**Computed minimum optical phonon frequency, volume per atom and maximum zone-centre phonon frequency without LO shift of crystals of three elements**

Here 14 crystals of three elements appear with their minimum optical phonon frequency, volume per atom and maximum zone-centre phonon frequency without LO shift, each computed with PET-OMat-S using UPET.

| crystal | min. optical phonon at Γ (cm⁻¹) | volume per atom (Å³) | max. phonon at Γ, no LO shift (cm⁻¹) |
|---|---|---|---|
| CuRhAs (P-62m) | 81 | 14.68 | 245.8 |
| ZnCoSn8 (C222) | 38 | 24.39 | 183.6 |
| ScNbSi2 (Pmn2_1) | 142 | 16.64 | 402.6 |
| VMnAs2 (P-3m1) | 180 | 15.85 | 267.6 |
| Al5Co2Ni3 (Cmmm) | 53 | 11.87 | 361.3 |
| LiAlGe (I4_1md) | 38 | 20.74 | 379.8 |
| HfMoO4 (P2_1) | 101 | 11.50 | 733.8 |
| Al2NiCu (R3m) | 91 | 13.37 | 371.3 |
| YZnPb (Imma) | -50 | 24.46 | 184.5 |
| Mg2GaTl (F-43m) | 81 | 23.00 | 191.9 |
| Na4HgAs2 (R-3m) | 36 | 28.98 | 217.3 |
| Sc2Al2Sn (P4/mbm) | 58 | 20.84 | 372.6 |
| Zn2FeW (P4/mmm) | 88 | 14.07 | 238.5 |
| CoNiF4 (Cmmm) | 73 | 11.81 | 495.9 |

The maximum zone-centre phonon frequency without LO shift and the volume per atom largely move in opposite directions. Sc2Al2Sn breaks the pattern relative to Zn2FeW. Its maximum zone-centre phonon frequency without LO shift is higher (372.6 cm⁻¹ against 238.5 cm⁻¹), and still its volume per atom is larger (20.84 Å³ against 14.07 Å³). Compare Al2NiCu and Sc2Al2Sn: similar maximum zone-centre phonon frequencies without LO shift (371.3 cm⁻¹, 372.6 cm⁻¹), clearly different volumes per atom (13.37 Å³, 20.84 Å³). The table lists imaginary frequencies as negative numbers. Any negative value therefore tells us that the structure is unstable as given.